Results for point defects in crystals that contain arsenic: maximum shift of a host atom, outward shift of the neighbours and defect formation energy

You'll find 15 point defects in crystals that contain arsenic listed below together with their maximum shift of a host atom, outward shift of the neighbours and defect formation energy, each calculated with MACE-MPA-0+D3(BJ) using MACE 0.3.16.

```
crystal       crystal structure                                                                 defect  max. shift of a host atom (Å)  mean outward shift of neighbours (Å)  defect formation energy (eV)
Al3BAs2P2                  P3m1             Al-on-As antisite (next to 1 Al and 3 B), cell of 32 atoms                          0.068                                  0.05                          0.70
Ga2In3Sb2As3                R3m                     In-on-Sb antisite (next to 4 In), cell of 30 atoms                          0.119                                 -0.05                          0.94
InAs                zinc blende                                    As-on-In antisite, cell of 32 atoms                          0.045                                 -0.04                          1.15
GaIn4As2P3                  R3m                       Ga-on-P antisite (site 2 of 3), cell of 30 atoms                          0.074                                  0.06                          1.30
GaInAs2                      Cm                             As vacancy (site 6 of 6), cell of 23 atoms                          0.603                                 -0.50                          1.41
Al2GaAsP2                  P3m1                                    As-on-Ga antisite, cell of 24 atoms                          0.058                                  0.05                          1.64
Ga4In4SbAs7                Amm2                             As vacancy (site 3 of 5), cell of 31 atoms                          0.659                                 -0.50                          2.07
Ga2In3As5                   R3m                             Ga vacancy (site 1 of 2), cell of 39 atoms                          0.522                                 -0.29                          2.14
Ga3In4As7                   R3m                             In vacancy (site 2 of 4), cell of 41 atoms                          0.485                                 -0.45                          2.21
GaAs                zinc blende                                    As-on-Ga antisite, cell of 32 atoms                          0.060                                  0.06                          2.30
Al2InAs3                   P3m1                             Al vacancy (site 2 of 2), cell of 23 atoms                          2.067                                 -0.55                          2.48
AlInAs2                   P-4m2  As vacancy, +2.4% biaxial strain in the (001) plane, cell of 31 atoms                          0.689                                 -0.44                          2.53
Ga3As2P                    P3m1                             As vacancy (site 2 of 2), cell of 23 atoms                          0.456                                 -0.44                          2.71
Al3Sb2As                   Imm2                                           Sb vacancy, cell of 29 atoms                          0.724                                 -0.62                          2.73
Ga3AlAs4                   P3m1                                           Al vacancy, cell of 31 atoms                          0.255                                 -0.24                          3.35
```

Broadly, the larger the outward shift of the neighbours, the smaller the maximum shift of a host atom, though the rule is not strict. Take the Ga-on-P antisite in GaIn4As2P3 and the As-on-In antisite in InAs, which do not fit: the outward shift of the neighbours of the Ga-on-P antisite in GaIn4As2P3 is larger (0.06 Å, against -0.04 Å for the As-on-In antisite in InAs), whilst its maximum shift of a host atom is larger (0.074 Å, against 0.045 Å). Averaged over the 4 crystals that contain phosphorus, the outward shift of the neighbours is -0.07 Å. For the others it is -0.33 Å. The defects are all neutral, and their energies refer to atoms exchanged with the pure elements.